# Calculated electron affinity and minimum direct gap of films with (100) faces that contain sulfur

The table below gives electron affinity and minimum direct gap for 9 films with (100) faces that contain sulfur, calculated with PBEsol using GPAW.

```
crystal,crystal structure,film,electron affinity (eV),minimum direct gap (eV)
Hf2SO3(100),–,"10 Å, S at the surface",5.1,1.466
HgSO4(100),Pmn2_1,6.6 Å,5.6,2.296
GaInTeS(100),Pmn2_1,4.1 Å,4.8,0.895
Y3P3S2O10(100),–,"10 Å, S at the surface",2.7,2.785
Ag2GeS3(100),Cmc2_1,17.5 Å,4.7,0.888
CuSbS2(100),Pnma,15.0 Å,4.9,0.578
Sn2SeS(100),Pmn2_1,4.1 Å,4.1,0.988
MgHg2Te2S(100),Imm2,6.7 Å,4.4,0.690
Cd5SeS4(100),Imm2,4.2 Å,3.9,2.023
```

The electron affinity ranges from 2.7 eV for Y3P3S2O10(100) to 5.6 eV for HgSO4(100). Within this set, there is no clear link between minimum direct gap and electron affinity.